# Summary of volume per atom and density for crystals that contain osmium

Calculations with r2SCAN in the unnamed code gave the volume per atom and density listed here for 12 crystals that contain osmium. The mean atomic mass was not a calculated result but followed from the formula.

| crystal | structure | mean atomic mass (u) | volume per atom (Å³) | density (g/cm³) |
|---|---|---|---|---|
| OsBF6 | R-3 | 39.38 | 9.55 | 6.85 |
| LiOs | CsCl type | 98.58 | 11.73 | 13.96 |
| LiOs | rock salt | 98.58 | 11.79 | 13.88 |
| Os2C | P6/mmm | 130.82 | 13.31 | 16.32 |
| OsC2 | Pn-3m | 71.42 | 13.60 | 8.72 |
| PdOs | CsCl type | 148.32 | 14.52 | 16.97 |
| Pd3Os | Cu3Au type | 127.37 | 14.56 | 14.53 |
| TlOs | R-3m | 197.31 | 17.98 | 18.22 |
| BaOs3 | Cu3Au type | 177.00 | 18.06 | 16.28 |
| YbOs | CsCl type | 181.64 | 18.43 | 16.37 |
| OsSe | zinc blende | 134.60 | 20.45 | 10.93 |
| OsBi | rock salt | 199.60 | 21.28 | 15.57 |

On the whole, the volume per atom rose with the mean atomic mass, though not in every case. TlOs and OsSe went against this. TlOs had the higher mean atomic mass, 197.31 u against 134.60 u, but its volume per atom, 17.98 Å³, was smaller than the 20.45 Å³ of OsSe.